## Crystals that contain fluorine: mean nearest-neighbour distance, transverse speed of sound, shear modulus and longitudinal speed of sound

The table below contains 15 crystals that contain fluorine. For each of them it gives the mean nearest-neighbour distance, transverse speed of sound, shear modulus and longitudinal speed of sound, which were calculated with PET-MAD-S 1.6 using UPET.

| crystal | structure | mean nearest-neighbour distance (Å) | transverse speed of sound (km/s) | shear modulus (GPa) | longitudinal speed of sound (km/s) |
|---|---|---|---|---|---|
| Ba2Cd2BiAsF2 | P2_1/m | 2.73 | 1.77 | 21.18 | 3.19 |
| CsPbCl2F | Cmmm | 2.84 | 1.59 | 11.65 | 2.90 |
| CuGePF | P4/mmm | 2.20 | 2.90 | 43.75 | 5.33 |
| SnNF | half-Heusler | 2.26 | 2.96 | 62.65 | 5.92 |
| CsRbMg2F6 | P4/mmm | 2.22 | 3.15 | 44.71 | 5.45 |
| Ga4N3F3 | C2 | 1.94 | 3.42 | 68.26 | 6.41 |
| SnPb3F8 | Pm-3m | 2.53 | 1.81 | 23.64 | 3.84 |
| Na3LuF6 | P2_1/c | 2.16 | 2.23 | 21.83 | 4.10 |
| Ba2BrClF2 | P2_1/m | 2.87 | 1.99 | 19.11 | 3.72 |
| Rb2YTe2F | Cmmm | 2.87 | 1.74 | 13.37 | 3.48 |
| CaSiF6 | Fm-3m | 1.76 | 3.37 | 28.22 | 6.58 |
| CuSnPF | P4/mmm | 2.23 | 2.52 | 35.16 | 4.64 |
| LiAgF2 | Cm | 2.06 | 1.72 | 16.20 | 3.99 |
| BaSrZn2N2F2 | P2_1/m | 2.27 | 2.29 | 30.08 | 4.57 |
| Y2ClF | R3m | 2.57 | 2.55 | 26.28 | 4.66 |

Crystals with a higher longitudinal speed of sound mostly have a smaller mean nearest-neighbour distance, though not in every case. Compare SnNF with LiAgF2. Although SnNF has the higher longitudinal speed of sound (5.92 km/s, against 3.99 km/s for LiAgF2), its mean nearest-neighbour distance of 2.26 Å is larger than the 2.06 Å of LiAgF2. The same kind of exception appears for Y2ClF and Na3LuF6. Although Y2ClF has the higher longitudinal speed of sound, with 4.66 km/s against 4.10 km/s, the mean nearest-neighbour distance of Y2ClF is larger, at 2.57 Å compared with 2.16 Å for Na3LuF6.